**Maximum atomic spin moments of selected crystals that contain chlorine**

Below are 12 crystals that contain chlorine with their maximum atomic spin moments. The values come from LDA calculations in GPAW. The crystal structures had previously been relaxed with PBEsol. The mean atomic mass needs no calculation beyond the formula itself.

| crystal | mean atomic mass (u) | max. spin moment of an atom (μB) |
|---|---|---|
| FeBiCl (Pmn2_1) | 100.09 | 2.49 |
| Tl4MoPbCl12 (R-3m) | 85.89 | 1.23 |
| Ba2CuI2Cl4 (I4/mmm) | 81.53 | 0.00 |
| Ba2NiI2Cl4 (I4/mmm) | 80.99 | 1.30 |
| Cs2ReCl6 (Fm-3m) | 73.86 | 2.06 |
| Cs4MoPbCl12 (R-3m) | 70.01 | 1.37 |
| Cs2MoCl6 (Fm-3m) | 63.83 | 1.50 |
| Cs2MnCl6 (Fm-3m) | 59.27 | 2.74 |
| CsVCl3 (P6_3/mmc) | 58.04 | 1.97 |
| Rb2ZnNiCl6 (P-3m1) | 50.77 | 1.41 |
| RbNiCl3 (P6_3/mmc) | 50.10 | 1.40 |
| TiCl2 (fluorite) | 39.59 | 1.42 |

Cs2MnCl6 has the largest maximum atomic spin moment in the table (2.74 μB) and Ba2CuI2Cl4 the smallest (0.00 μB). In this table the mean atomic mass and the maximum atomic spin moment show no clear relation.

Splitting the table, the 5 crystals that contain caesium average 1.93 μB in maximum atomic spin moment, while the others average 1.32 μB. A similar mean atomic mass need not mean a similar maximum atomic spin moment: Ba2CuI2Cl4 and Ba2NiI2Cl4 have mean atomic masses of 81.53 u and 80.99 u but maximum atomic spin moments of 0.00 μB and 1.30 μB.